### Results for films with (001) faces that contain oxygen: ionisation energy and mean nearest-neighbour distance

Listed below are 7 films with (001) faces that contain oxygen together with their ionisation energy and mean nearest-neighbour distance. These quantities were computed with PBEsol, and the calculations were run in the unnamed code.

```
crystal        crystal structure    film  ionisation energy (eV)  mean nearest-neighbour distance (Å)
GdNbO4(001)               I4_1/a   8.3 Å                    7.13                               1.9318
HfTiO4(001)                 P2/c   5.1 Å                    6.10                               1.9137
HfO2(001)                 rutile   4.8 Å                    4.73                               1.9889
Na2Be2O3(001)             P2_1/c   4.9 Å                    4.73                               1.7673
LaRhO3(001)                 Pnma  10.9 Å                    4.28                               2.0799
Ba2HfO4(001)              I4/mmm   6.7 Å                    3.76                               2.2969
Cs2O(001)                   Pnnm  10.5 Å                    1.67                               2.7718
```

The ionisation energy ranges from 1.67 eV for Cs2O(001) to 7.13 eV for GdNbO4(001). The mean nearest-neighbour distance and the ionisation energy vary largely in opposite directions: a larger mean nearest-neighbour distance usually coincides with a lower ionisation energy. A counterexample is provided by GdNbO4(001) and Na2Be2O3(001). With a mean nearest-neighbour distance of 1.9318 Å, GdNbO4(001) exceeds the 1.7673 Å of Na2Be2O3(001) in this respect, yet its ionisation energy is higher: 7.13 eV, as opposed to 4.73 eV for Na2Be2O3(001).